Distance to the site's neighbours and change in volume per atom of point defects in crystals that contain indium

Listed below are distance to the site's neighbours and change in volume per atom of 16 point defects in crystals that contain indium. Every value was calculated with r2SCAN using VASP.

```
crystal     crystal structure                      defect  mean distance to neighbours (Å)  change in volume (%)
GaIn3As4                  R3m                    16.7% Zn                            2.494                 −3.18
InTe                   I4/mcm                      25% Al                            2.654                 −2.83
Al3InNi4                Im-3m  Ga-doped, cell of 32 atoms                            2.449                 −1.80
InAu3                    Pmmn                    12.5% Ga                            2.929                 −0.61
InAuO2                   R-3m                     12.5% N                            2.123                 −0.39
In4PbTe3               I4/mcm                    16.7% Br                            3.527                 −0.27
Ga2In2As3P                R3m                    8.33% Ge                            2.536                 −0.05
InAg6Sn                P4/mmm  Hg-doped, cell of 32 atoms                            2.981                  0.04
In2SbAs                 I-42d   S-doped, cell of 32 atoms                            2.684                  0.40
InP3                     R-3m                    4.17% As                            2.323                  0.56
La3InN                  Pm-3m                     12.5% C                            2.586                  0.84
NbInO4                   P2/c  Sn-doped, cell of 24 atoms                            2.068                  1.33
In3Pd2                  P-3m1                    11.1% Pb                            2.837                  2.21
In2AsP                  P2_13                      25% Te                            2.944                  4.84
AlIn2N3                  P3m1                    16.7% Ge                            2.890                 10.15
ScInO3                    R-3                    16.7% Cl                            2.868                 19.86
```

At the top of the range, In4PbTe3 with 16.7% Br reaches a distance to the site's neighbours of 3.527 Å. At the bottom stands Sn-doped NbInO4 with 2.068 Å. Here, knowing the distance to the site's neighbours of a crystal says little about its change in volume per atom. A clear contrast appears between InAu3 with 12.5% Ga and AlIn2N3 with 16.7% Ge: nearly equal in distance to the site's neighbours (2.929 Å, 2.890 Å), they differ in change in volume per atom (−0.61 %, 10.15 %).